**Table of volume per atom, density and formation energy for crystals that contain selenium**

The following table gives volume per atom, density and formation energy for 9 crystals that contain selenium, as calculated by SevenNet 0.13.0 at the SevenNet-l3i5 level.

| crystal | volume per atom (Å³) | density (g/cm³) | formation energy (eV/atom) |
|---|---|---|---|
| SrCaCu2Se4 (P4/mmm) | 23.18 | 5.11 | −0.9422 |
| MgZn2CdSe4 (P3m1) | 26.11 | 4.64 | −0.8046 |
| NbCu3Se3S (R3m) | 22.74 | 5.04 | −0.5458 |
| GaCuSe2 (I-42d) | 22.59 | 5.35 | −0.4848 |
| GePb3Te2SeS (Pmm2) | 30.28 | 7.27 | −0.3745 |
| CdHg2PbSe4 (P3m1) | 32.75 | 6.57 | −0.3569 |
| Cu2HgSnSe4 (I-42m) | 25.56 | 6.19 | −0.2813 |
| Ge2TeSe (R-3m) | 24.99 | 5.84 | −0.1411 |
| BiAsSe4 (I4_1/a) | 26.73 | 6.21 | −0.0375 |

A larger volume per atom mostly goes with a higher density. MgZn2CdSe4 and GaCuSe2 do not follow this tendency. The volume per atom of MgZn2CdSe4 is larger (26.11 Å³ vs. 22.59 Å³), yet its density is lower than that of GaCuSe2 (4.64 g/cm³ vs. 5.35 g/cm³). Density equals the mean atomic mass divided by the volume per atom. With mass in u and volume in Å³, multiplying by 1.6605 gives g/cm³.